## Table of maximum zone-centre phonon frequency without LO shift, Poisson's ratio, elastic constant C12 and Fermi velocity for crystals with the Heusler structure

The table lists the maximum zone-centre phonon frequency without LO shift, Poisson's ratio, elastic constant C12 and Fermi velocity of 14 crystals with the Heusler structure, calculated with PBEsol in Quantum ESPRESSO.

\begin{tabular}{lrrrr}
\hline
crystal & max. phonon at Γ, no LO shift (cm⁻¹) & Poisson's ratio & C12 (GPa) & mean Fermi velocity (×10⁵ m/s) \\
\hline
VGaNi2 & 226 & 0.409 & 205.30 & 2.285 \\
LiNi2Ge & 476 & 0.359 & 144.44 & 4.826 \\
LiNi2Si & 519 & 0.318 & 148.03 & 5.181 \\
LiNi2Sn & 410 & 0.394 & 123.96 & 5.324 \\
ScGaCu2 & 265 & 0.337 & 107.51 & 6.156 \\
ZrAlCu2 & 265 & 0.337 & 120.84 & 7.214 \\
MgScAu2 & 252 & 0.340 & 92.81 & 7.379 \\
LiAl2Rh & 454 & 0.286 & 108.04 & 8.223 \\
Al2CuRh & 313 & 0.356 & 158.71 & 8.562 \\
Li2MgTl & 322 & 0.232 & 25.90 & 10.164 \\
LiAg2Ge & 327 & 0.349 & 75.06 & 10.373 \\
LiGa2Pd & 360 & 0.350 & 93.98 & 10.742 \\
MgZnCu2 & 300 & 0.340 & 99.49 & 12.226 \\
MgZnAg2 & 249 & 0.362 & 87.70 & 13.419 \\
\hline
\end{tabular}

On the whole, the elastic constant C12 and the Fermi velocity moved in opposite directions: crystals whose elastic constant C12 was higher mostly had a lower Fermi velocity. For Al2CuRh and ScGaCu2, the relation was reversed: Al2CuRh had the higher elastic constant C12 (158.71 GPa, compared with 107.51 GPa), yet its Fermi velocity (8.562 ×10⁵ m/s) was higher than that of ScGaCu2 (6.156 ×10⁵ m/s).